# The density of states near the Fermi level, mean nearest-neighbour distance and phonon-limited resistivity at 300 K of crystals that contain hafnium

Listed below are 9 crystals that contain hafnium together with their density of states near the Fermi level, mean nearest-neighbour distance and phonon-limited resistivity at 300 K, as calculated in the unnamed plane-wave code at the r2SCAN level.

```
crystal      structure  DOS within 0.2 eV of the Fermi level (states/eV per atom)  mean nearest-neighbour distance (Å)  resistivity from phonons at 300 K (μΩ cm)
HfTa2NbN4         Pmm2                                                      0.416                               2.2223                                       31.6
ZrHfTi2N4         Pmm2                                                      0.281                               2.1822                                       23.3
Hf2CN             Pnnm                                                      0.273                               2.2794                                       33.9
HfB          rock salt                                                      0.514                               2.4127                                        9.2
Hf3TiN4         P4/mmm                                                      0.353                               2.1895                                       25.9
HfMo2      cubic Laves                                                      0.485                               2.8225                                       12.2
HfOs         CsCl type                                                      0.145                               2.8101                                        4.2
ZrHf3N4           Pmmm                                                      0.299                               2.2541                                       17.5
ScHfSn          P4/nmm                                                      0.558                               3.0067                                       38.6
```

The phonon-limited resistivity at 300 K ranges from 4.2 μΩ cm for HfOs up to 38.6 μΩ cm for ScHfSn. Across the table, the phonon-limited resistivity at 300 K does not follow the density of states near the Fermi level in any clear way.